### Point defects in crystals that contain bismuth and their calculated distance to the site's neighbours and maximum gap near the Fermi level

Here are 10 point defects in crystals that contain bismuth with their distance to the site's neighbours and maximum gap near the Fermi level. Every value comes from an r2SCAN calculation in the unnamed code.

| crystal | crystal structure | defect | mean distance to neighbours (Å) | max. gap near the Fermi level (eV) |
|---|---|---|---|---|
| MnBi2Se4 | C2/m | Sn-doped, cell of 28 atoms | 3.1406 | 0.891 |
| Bi2TeO2 | I4/mmm | 10% Sb | 2.1374 | 0.255 |
| SiBiTe3 | – | 25% Sn, sheet | 3.1124 | 1.115 |
| Bi2O3 | P31c | 12.5% Cd | 2.2923 | 2.108 |
| Bi2SeO2 | I4/mmm | 10% In | 2.2695 | 1.101 |
| NaBiS2 | R-3m | Se-doped, cell of 28 atoms | 2.9460 | 1.797 |
| BiVO4 | I4_1/a | 6.25% S | 2.3498 | 1.921 |
| BiSb3Br4O4 | – | Pb-doped, sheet, cell of 24 atoms | 2.6073 | 2.123 |
| ScAlBi2O6 | R3 | 25% Cd | 2.3888 | 2.783 |
| Ca2NbBiO6 | Amm2 | Ta-doped, cell of 40 atoms | 1.8479 | 3.490 |

There is no clear pattern between maximum gap near the Fermi level and distance to the site's neighbours across these crystals. With maximum gap near the Fermi level values of 1.115 eV and 1.101 eV, SiBiTe3 with 25% Sn and Bi2SeO2 with 10% In are close. Their distances to the site's neighbours, 3.1124 Å and 2.2695 Å, are far apart.